## Maximum gap near the Fermi level, change in volume per atom and distance to the site's neighbours of fluorine-doped crystals that contain oxygen

This table presents the maximum gap near the Fermi level, change in volume per atom and distance to the site's neighbours of 8 fluorine-doped crystals that contain oxygen. The values were computed with r2SCAN using the unnamed plane-wave code.

| crystal | crystal structure | defect | max. gap near the Fermi level (eV) | change in volume (%) | mean distance to neighbours (Å) |
|---|---|---|---|---|---|
| TiNiO3 | R-3 | F-doped, cell of 40 atoms | 1.93 | 0.72 | 2.15 |
| KNbO3 | Amm2 | F-doped, cell of 40 atoms | 2.04 | -0.67 | 2.23 |
| YPO4 | I4_1/amd | F-doped, cell of 36 atoms | 2.18 | 1.86 | 2.12 |
| SrTiO3 | P4/mmm | F-doped, +1.5% biaxial strain in the (001) plane, cell of 30 atoms | 2.39 | 0.86 | 2.10 |
| TiO2 | P4_2/mnm | F-doped, cell of 24 atoms | 2.43 | 1.20 | 2.14 |
| La2Lu2Y2O9 | P3m1 | F-doped, cell of 45 atoms | 2.69 | 0.39 | 2.36 |
| ScAlIn2O6 | P-6m2 | F-doped, cell of 30 atoms | 2.70 | 2.55 | 2.11 |
| Ta2O5 | Cmmm | F-doped, +1.5% biaxial strain in the (001) plane, cell of 28 atoms | 2.81 | -0.24 | 2.15 |

At the upper end of the range of distances to the site's neighbours stands F-doped La2Lu2Y2O9 with 2.36 Å, and at the lower end F-doped SrTiO3 with 2.10 Å. As a rule, those crystals whose change in volume per atom is larger have a distance to the site's neighbours that is smaller. An exception is F-doped YPO4 compared with F-doped SrTiO3. Its change in volume per atom is larger: 1.86 % versus 0.86 %. Its distance to the site's neighbours is larger: 2.12 Å versus 2.10 Å.